This table holds the net spin moment per atom and elastic constant C12 of 6 crystals of space group P4/mmm that contain nitrogen, calculated with PBEsol in VASP.

| crystal | net moment per atom (μB) | C12 (GPa) |
|---|---|---|
| HfVN2 | 0.21 | 228.8 |
| HfRuN2 | 0.10 | 334.0 |
| TiRuCN | 0.05 | 275.0 |
| Mn2GaNiN | 0.63 | 179.0 |
| Hf3VN4 | 0.14 | 260.1 |
| ZrCrN2 | 0.71 | 167.0 |

Sorting by net spin moment per atom roughly reverses the order by elastic constant C12, since larger net spin moments per atom tend to come with lower elastic constants C12. An exception is HfRuN2: its net spin moment per atom is larger than that of TiRuCN (0.10 μB against 0.05 μB), yet its elastic constant C12 is higher (334.0 GPa against 275.0 GPa). I get the highest elastic constant C12 for HfRuN2, at 334.0 GPa, and the lowest elastic constant C12 for ZrCrN2, at 167.0 GPa.